The table below lists the band gap and transverse speed of sound of 9 crystals that contain selenium, calculated with r2SCAN in the unnamed code.

```
crystal              band gap (eV)  transverse speed of sound (km/s)
Zr6TeSe5 (P-62m)             0.000                             3.085
CdHg3SeS3 (Amm2)             0.000                             1.454
Pb2SeS (P4/mmm)              0.561                             1.969
Ga2CuPSeS (C222_1)           0.711                             2.944
In2Ag2SeS3 (C2)              0.723                             1.693
OsTeSe (Pmn2_1)              0.741                             2.929
Zn2TeSe (R3m)                1.038                             2.227
Mg3Zn2Hg3Se8 (Cmm2)          1.046                             1.793
Lu2Se3 (Immm)                1.562                             2.108
```

Sorting by band gap does not bring the transverse speeds of sound into any recognisable pattern. Ga2CuPSeS and In2Ag2SeS3 have nearly the same band gap (0.711 eV and 0.723 eV) but clearly different transverse speeds of sound (2.944 km/s and 1.693 km/s).